We calculated Debye temperature and lattice parameter a for 9 crystals with the cubic perovskite structure. The method was MACE-MPA-0, and the program was MACE. The formula of each crystal fixes its mean atomic mass. The calculations play no part in it.

```
crystal	elastic Debye temperature (K)	mean atomic mass (u)	a (Å)
KPbCl3	161.58	71	5.704
InPbO3	284.34	74	4.207
SrHfS3	315.89	72	4.965
RbMnF3	360.28	39	4.331
BaNbO3	455.76	56	4.151
SrSnO3	515.32	51	4.109
AlBiO3	517.09	57	3.807
MgSnO3	575.90	38	4.022
BaSiO3	592.13	43	3.844
```

For the Debye temperature, KPbCl3 marks the low end of the table and BaSiO3 the high end. Where the Debye temperature is higher, the lattice parameter a is usually smaller. SrHfS3 and InPbO3 go against the tendency. The Debye temperature is higher for SrHfS3, at 315.89 K against 284.34 K. Its lattice parameter a is still larger, at 4.965 Å against 4.207 Å. The mean Debye temperature is 490.09 K among the 6 crystals that contain oxygen. It is 279.25 K among the others.